**Computed minimum direct gap, density, mean nearest-neighbour distance and formation energy for a set of crystals that contain gallium**

Calculations with r2SCAN+rVV10 in VASP 6.6.1 supply the minimum direct gap, density, mean nearest-neighbour distance and formation energy of the 7 crystals that contain gallium gathered in the following table.

```
crystal     structure  minimum direct gap (eV)  density (g/cm³)  mean nearest-neighbour distance (Å)  formation energy (eV/atom)
GaBP2           P-4m2                      1.0            3.803                               2.1089                      -0.274
Ga2SbP          P-4m2                      0.5            5.043                               2.4581                      -0.275
GaIn7TeSe7       P3m1                      0.6            5.447                               2.6414                      -0.605
GaInSe3           R3m                      0.8            5.488                               2.4991                      -0.667
Ga2HgS4           I-4                      2.1            4.963                               2.3207                      -0.724
GaB2N3           C2/m                      2.9            3.540                               1.4934                      -0.822
ScGaN2           P3m1                      2.6            4.598                               1.9862                      -1.273
```

The minimum direct gap ranges from 0.5 eV for Ga2SbP to 2.9 eV for GaB2N3. Crystals with a larger mean nearest-neighbour distance mostly have a smaller minimum direct gap. For GaIn7TeSe7, the mean nearest-neighbour distance of 2.6414 Å exceeds the 2.4581 Å of Ga2SbP, yet its minimum direct gap is larger, 0.6 eV against 0.5 eV, contrary to the trend.